This section treats 12 crystals of space group P3m1. The table gives their volume per atom, minimum optical phonon frequency and elastic constant C13, each computed with MACE-MPA-0 in MACE 0.3.16.

```json
[
  {"crystal": "V3Al2MoN2", "volume per atom (Å³)": 11.9, "min. optical phonon at Γ (cm⁻¹)": 84.1, "C13 (GPa)": 174.2},
  {"crystal": "Al3NiPt4", "volume per atom (Å³)": 14.6, "min. optical phonon at Γ (cm⁻¹)": 39.0, "C13 (GPa)": 139.4},
  {"crystal": "Fe2CoPd", "volume per atom (Å³)": 12.9, "min. optical phonon at Γ (cm⁻¹)": 72.3, "C13 (GPa)": 102.7},
  {"crystal": "Al5InPN5", "volume per atom (Å³)": 12.8, "min. optical phonon at Γ (cm⁻¹)": 56.3, "C13 (GPa)": 101.4},
  {"crystal": "Co2Au4Pd3Sb3", "volume per atom (Å³)": 20.2, "min. optical phonon at Γ (cm⁻¹)": 10.2, "C13 (GPa)": 79.8},
  {"crystal": "ScInO3", "volume per atom (Å³)": 12.2, "min. optical phonon at Γ (cm⁻¹)": 129.6, "C13 (GPa)": 78.5},
  {"crystal": "MgZn2HgO4", "volume per atom (Å³)": 13.7, "min. optical phonon at Γ (cm⁻¹)": 21.6, "C13 (GPa)": 77.6},
  {"crystal": "Al6AsP5", "volume per atom (Å³)": 21.1, "min. optical phonon at Γ (cm⁻¹)": 57.7, "C13 (GPa)": 54.7},
  {"crystal": "CuPdSnBi", "volume per atom (Å³)": 21.3, "min. optical phonon at Γ (cm⁻¹)": 81.8, "C13 (GPa)": 52.7},
  {"crystal": "Si3Sn5", "volume per atom (Å³)": 29.4, "min. optical phonon at Γ (cm⁻¹)": 17.1, "C13 (GPa)": 39.3},
  {"crystal": "Ga6As5P", "volume per atom (Å³)": 23.2, "min. optical phonon at Γ (cm⁻¹)": 37.2, "C13 (GPa)": 35.8},
  {"crystal": "AlGa4InAs6", "volume per atom (Å³)": 24.6, "min. optical phonon at Γ (cm⁻¹)": 31.5, "C13 (GPa)": 30.1}
]
```

The volume per atom spans a range from 11.9 Å³ for V3Al2MoN2 to 29.4 Å³ for Si3Sn5. As a rule, though not without exception, the crystals with the larger volume per atom show the lower elastic constant C13.

Al3NiPt4 and ScInO3 depart from the trend. With a volume per atom of 14.6 Å³, Al3NiPt4 exceeds ScInO3 (12.2 Å³), yet the elastic constant C13 of Al3NiPt4, 139.4 GPa, is higher than that of ScInO3, 78.5 GPa. If we separate the 3 crystals that contain arsenic from the rest, their mean volume per atom is 23.0 Å³, against 16.6 Å³ for the remainder.